This memo covers 18 lead-doped crystals that contain nitrogen. For each, distance to the site's neighbours, change in volume per atom and substitution energy were calculated with PET-OMat-S, using UPET.

| crystal | crystal structure | defect | mean distance to neighbours (Å) | change in volume (%) | substitution energy (eV) |
|---|---|---|---|---|---|
| ZrMoN2 | P-6m2 | Pb-doped, cell of 36 atoms | 2.5585 | 2.38 | 4.5 |
| Zr3VN4 | Pm-3m | Pb-doped, cell of 32 atoms | 2.5475 | 3.55 | 4.0 |
| GaInAsN | P3m1 | Pb-doped, cell of 36 atoms | 2.5262 | 1.61 | 1.0 |
| ZrHfCN | R3m | Pb-doped, cell of 28 atoms | 2.5234 | 3.05 | 7.3 |
| ZrHfN2 | P-1 | Pb-doped, cell of 32 atoms | 2.5039 | 2.74 | 6.5 |
| AlIn2N3 | P3m1 | Pb-doped, cell of 36 atoms | 2.4118 | 3.07 | 3.8 |
| AlGaAsN | R3m | Pb-doped, cell of 28 atoms | 2.4102 | 3.00 | 2.6 |
| Sc3InN4 | I4/mmm | Pb-doped, cell of 32 atoms | 2.3686 | 1.49 | 2.2 |
| Y2ScGaN4 | R3m | Pb-doped, cell of 32 atoms | 2.3572 | 2.75 | 2.5 |
| ScAl2InN4 | I-4 | Pb-doped, cell of 32 atoms | 2.2688 | 1.07 | 2.0 |
| InN | wurtzite | Pb-doped, cell of 36 atoms | 2.2420 | 1.08 | 1.6 |
| AlGa2N3 | P6_3mc | Pb-doped, cell of 36 atoms | 2.2325 | 3.16 | 4.1 |
| Ga2In3N5 | Cm | Pb-doped, cell of 30 atoms | 2.2311 | 1.28 | 1.8 |
| GaN | wurtzite | Pb-doped, cell of 36 atoms | 2.1794 | 2.73 | 3.8 |
| AlGa3In2N6 | P3m1 | Pb-doped, cell of 48 atoms | 2.1785 | 0.78 | 2.0 |
| Al3InN4 | Pm-3m | Pb-doped, cell of 32 atoms | 2.1669 | 1.91 | 3.3 |
| Al5GaN6 | P31m | Pb-doped, cell of 36 atoms | 2.1633 | 3.18 | 6.3 |
| AlBN2 | P-4m2 | Pb-doped, cell of 32 atoms | 2.0899 | 3.68 | 7.5 |

The trend is positive. Crystals whose change in volume per atom is larger usually show a higher substitution energy. The trend fails for Pb-doped Zr3VN4 and Pb-doped ZrHfCN. Of the two, Pb-doped Zr3VN4 has the larger change in volume per atom, at 3.55 % against 3.05 %. Yet its substitution energy of 4.0 eV is lower than the 7.3 eV of Pb-doped ZrHfCN. The defects are neutral. Their energies are for atoms exchanged with the pure elements.